This update covers 16 crystals of space group P3m1 that contain selenium, with the lattice parameter a and formation energy of each calculated with LDA in CP2K 2026.2.

```
crystal      a (Å)  formation energy (eV/atom)
SnPbSeC      3.610                      0.5983
Sb2TeSe      4.179                     -0.1575
Bi6Te5Se     4.365                     -0.1992
Bi2TeSe      4.292                     -0.2328
GaIn3Te2Se2  4.067                     -0.3678
GaTlSeS      3.796                     -0.3768
Cd6Te5Se     4.516                     -0.3881
Mo4Te4Se3S   3.370                     -0.4511
GaIn3Se3S    3.875                     -0.5321
Cd3Se2S      4.213                     -0.5700
MgCdHgSe3    4.266                     -0.6254
MgZn2Se3     4.017                     -0.8261
Al2SeS       3.605                     -0.8449
MgCdSe2      4.245                     -0.8479
MgZnSe2      4.055                     -0.9000
Mg3Cd3Se2S4  4.123                     -0.9675
```

Of the crystals in the table, Cd6Te5Se has the largest lattice parameter a, at 4.516 Å, and Mo4Te4Se3S the smallest, at 3.370 Å. Across these crystals, the formation energy does not follow the lattice parameter a in any obvious direction. The mean lattice parameter a is 4.273 Å among the 5 crystals that contain cadmium and 3.930 Å among those that don't. These calculations don't settle whether each crystal can be made. A few of them exist only on paper so far.